### Calculated elastic constant C12 and elastic constant C13 of crystals that contain germanium

VASP 6.6.1 calculations with PBEsol gave the elastic constant C12 and elastic constant C13 of the 11 crystals that contain germanium in the table.

```
crystal     structure  C12 (GPa)  C13 (GPa)
ZrGe2O6         P-31m     164.84     153.44
HfGeN2O          I4mm     162.25      97.98
ZnCdGe2O6          R3     146.58      82.36
Hf2NiPtGe2        R3m     111.58     100.66
Si2GeC3          P3m1      95.02      59.03
Cd4SiGeO8        P3m1      90.02      88.75
Cd2GeO4         I-42d      76.06      64.86
Li8GeO6           R-3      70.16      57.90
AlGeP            P3m1      48.90      38.90
In4GeBi2Te      I-42m      31.35      30.95
Ca6SiGeO2      P4/mmm      28.56      28.44
```

On the whole, the elastic constant C13 is higher for crystals whose elastic constant C12 is higher. An exception: HfGeN2O has a higher elastic constant C12 than Hf2NiPtGe2 (162.25 GPa against 111.58 GPa), yet its elastic constant C13 is lower (97.98 GPa against 100.66 GPa). Although ZrGe2O6 and HfGeN2O almost match in elastic constant C12, at 164.84 GPa and 162.25 GPa, their elastic constants C13 differ clearly, at 153.44 GPa and 97.98 GPa.